**Effective hole mass and formation energy of crystals of space group Pmmm**

For 10 crystals of space group Pmmm, the effective hole mass and formation energy were calculated at the PBE level using VASP 6.6.1. The results are collected in the following table.

| crystal | hole mass (mₑ) | formation energy (eV/atom) |
|---|---|---|
| NaLi3H4 | 0.67 | -0.3183 |
| Y2ScAl3N6 | 0.28 | -1.1237 |
| Si2SnCO8 | 1.63 | -1.2859 |
| K2SnPbICl5 | 0.15 | -1.3128 |
| Sc4AlGaN6 | 0.41 | -1.3986 |
| Sc6AlInN8 | 0.37 | -1.4825 |
| HfGe3F10 | 1.85 | -2.4354 |
| HfSiO4 | 2.41 | -2.8116 |
| HfTiO4 | 2.34 | -3.2478 |
| Zr3HfO8 | 2.06 | -3.4110 |

In general, the higher the formation energy, the smaller the effective hole mass, although the trend is not strict. The trend does not hold for every pair. NaLi3H4 has the higher formation energy (-0.3183 eV/atom against -1.3128 eV/atom), yet its effective hole mass is larger than that of K2SnPbICl5 (0.67 mₑ against 0.15 mₑ). Reading down the formation energy column, the highest value is that of NaLi3H4, -0.3183 eV/atom, and the lowest value is that of Zr3HfO8, -3.4110 eV/atom. Averaged over the 4 crystals that contain hafnium, the formation energy is -2.9764 eV/atom, compared with -1.1536 eV/atom for the remaining crystals.